Volume per atom and net spin moment per atom of crystals of space group P4_2/mnm

Listed: 11 crystals of space group P4_2/mnm, with their volume per atom and net spin moment per atom from PBEsol calculations in VASP. The mean atomic mass follows directly from the formula and was not calculated.

| crystal | volume per atom (Å³) | mean atomic mass (u) | net moment per atom (μB) |
|---|---|---|---|
| Tl3Co | 22.4 | 168.02 | 0.230 |
| Ta2FeO6 | 11.4 | 57.08 | 0.444 |
| Ta2CoO6 | 11.3 | 57.43 | 0.333 |
| Nb2CoO6 | 11.2 | 37.86 | 0.333 |
| Ta2NiO6 | 11.1 | 57.40 | 0.222 |
| Nb2NiO6 | 11.1 | 37.83 | 0.222 |
| Mn2TeO6 | 10.5 | 37.05 | 0.667 |
| Li2CrF6 | 10.2 | 19.98 | 0.222 |
| V2MoO6 | 10.0 | 32.65 | 0.044 |
| VO2 | 9.6 | 27.65 | 0.330 |
| CoP2O6 | 8.1 | 24.10 | 0.333 |

Volume per atom and mean atomic mass mostly rise together: a larger volume per atom usually means a higher mean atomic mass. Li2CrF6 and VO2 go against this. Li2CrF6 has the larger volume per atom (10.2 Å³ against 9.6 Å³), yet its mean atomic mass is lower: 19.98 u against 27.65 u. Of all entries, Tl3Co has the largest volume per atom and CoP2O6 the smallest: 22.4 Å³ and 8.1 Å³.